Table of volume per atom and formation energy for crystals that contain phosphorus

The following table gives calculated volume per atom and formation energy for 11 crystals that contain phosphorus. The calculations used PBE as implemented in VASP. Mean atomic masses in the table follow from the formulas and are not outputs of the calculations.

| crystal | structure | mean atomic mass (u) | volume per atom (Å³) | formation energy (eV/atom) |
|---|---|---|---|---|
| Al3GaAs2P2 | Pmm2 | 45.31 | 22.18 | -0.51 |
| Cu3BiP2Cl2 | Fmm2 | 66.56 | 20.93 | -0.14 |
| Y2Ni12P7 | P-6 | 52.33 | 12.38 | -0.78 |
| TaNbP2 | Pmc2_1 | 83.95 | 18.37 | -0.25 |
| V2CoP | I-4 | 47.95 | 12.10 | -0.61 |
| Mg5Ni9P7 | P-6 | 41.27 | 13.01 | -0.60 |
| Ga2In2SbAs2P | Pmm2 | 83.96 | 27.33 | -0.22 |
| La2Ni4Ge3P | P4mm | 76.15 | 16.98 | -0.78 |
| GaAlP2 | Ima2 | 39.66 | 20.86 | -0.52 |
| LiYZn6P5 | I4mm | 49.46 | 18.79 | -0.28 |
| Al7InAs2P6 | C2 | 39.96 | 22.11 | -0.54 |

Crystals with a larger volume per atom generally have a higher formation energy as well. Take Al7InAs2P6 and TaNbP2. The volume per atom of Al7InAs2P6 is larger, 22.11 Å³ against 18.37 Å³, but its formation energy, -0.54 eV/atom, is lower than that of TaNbP2, -0.25 eV/atom. A close match in volume per atom between Cu3BiP2Cl2 (20.93 Å³) and GaAlP2 (20.86 Å³) does not extend to the formation energy, which is -0.14 eV/atom and -0.52 eV/atom respectively. The 3 crystals that contain arsenic have a mean volume per atom of 23.87 Å³. For the others, the mean is 16.68 Å³. The volume per atom ranges from 12.10 Å³ for V2CoP to 27.33 Å³ for Ga2In2SbAs2P.